**Band gap, surface energy, density of states near the Fermi level and work function for a set of films that contain aluminium**

We calculated the band gap, surface energy, density of states near the Fermi level and work function of 6 films that contain aluminium with PBEsol in VASP, and the table summarizes the results.

| crystal | crystal structure | film | band gap (eV) | surface energy (J/m²) | DOS within 0.2 eV of the Fermi level (states/eV per atom) | work function (eV) |
|---|---|---|---|---|---|---|
| Li5Al4(10-10) | P-3m1 | 15.4 Å | 0.00 | 1.003 | 0.272 | 3.42 |
| AlB2PN2(100) | Imm2 | 3.8 Å | 0.00 | 2.345 | 0.380 | 5.30 |
| AlCuTe2(11-20) | R-3m | 5.9 Å | 0.00 | 0.637 | 0.418 | 4.51 |
| Al6Co(100) | I4/mmm | 5.6 Å | 0.00 | 1.327 | 0.498 | 4.21 |
| Al2CoAg(110) | P4mm | 9.0 Å | 0.00 | 1.245 | 0.637 | 4.56 |
| TiAl2Co2(110) | I4mm | 6.0 Å | 0.00 | 2.163 | 0.972 | 4.59 |

The work function and the surface energy tend to go together in this table: a larger work function usually comes with a higher surface energy. Compare AlCuTe2(11-20) with Li5Al4(10-10). Although AlCuTe2(11-20) has the larger work function (4.51 eV versus 3.42 eV), its surface energy of 0.637 J/m² is lower than the 1.003 J/m² of Li5Al4(10-10). The surface energy is highest for AlB2PN2(100) (2.345 J/m²) and lowest for AlCuTe2(11-20) (0.637 J/m²). With work functions of 4.56 eV and 4.59 eV, Al2CoAg(110) and TiAl2Co2(110) are hardly different in this respect. Their surface energies, 1.245 J/m² and 2.163 J/m², are clearly apart.